**Calculated formation energy and mean nearest-neighbour distance for crystals of space group Pmm2 that contain germanium**

So what we're looking at is formation energy and mean nearest-neighbour distance for 16 crystals of space group Pmm2 that contain germanium, all calculated with MACE-MPA-0 in MACE.

| crystal | formation energy (eV/atom) | mean nearest-neighbour distance (Å) |
|---|---|---|
| Na2CdGeO4 | -1.477 | 2.127 |
| AlGe2Sn | 0.184 | 2.749 |
| ZrHfGe2O6 | -2.432 | 2.075 |
| Ge4SnPb3 | 0.199 | 2.713 |
| Ni8SiGe3 | -0.330 | 2.363 |
| Na2HgGeO4 | -1.243 | 2.130 |
| NiCuAg4Ge2 | 0.114 | 2.692 |
| Na2ZnGeO4 | -1.601 | 2.065 |
| Hf3Si2GeSn2O16 | -2.643 | 1.901 |
| Co5PdSi5Ge | -0.348 | 2.334 |
| Ni2SiGe | -0.299 | 2.374 |
| Ge7Sn | 0.027 | 2.498 |
| Ba2CdGeO5 | -1.977 | 2.131 |
| Ge2Sn2TeSeS2 | -0.253 | 2.709 |
| SiGe3O8 | -2.020 | 1.844 |
| ScGeBiTe2Se2 | -0.582 | 2.762 |

So mean nearest-neighbour distance and formation energy tend to rise together, and a larger mean nearest-neighbour distance generally means a higher formation energy. If you compare ScGeBiTe2Se2 with Ge7Sn, it goes against the trend. ScGeBiTe2Se2 has the larger mean nearest-neighbour distance (2.762 Å against 2.498 Å), and still its formation energy (-0.582 eV/atom) is lower than that of Ge7Sn (0.027 eV/atom). Look at Na2ZnGeO4 -1.601 eV/atom, Na2CdGeO4 -1.477 eV/atom, Na2HgGeO4 -1.243 eV/atom. Going down the group, the formation energy rises every time. The formation energy spans from -2.643 eV/atom for Hf3Si2GeSn2O16 up to 0.199 eV/atom for Ge4SnPb3. For the formation energy, the 7 crystals that contain oxygen give a mean of -1.913 eV/atom, and all the others a mean of -0.143 eV/atom.

Calculations of this kind do not show whether all of these crystals can be made, and some of them exist only on paper.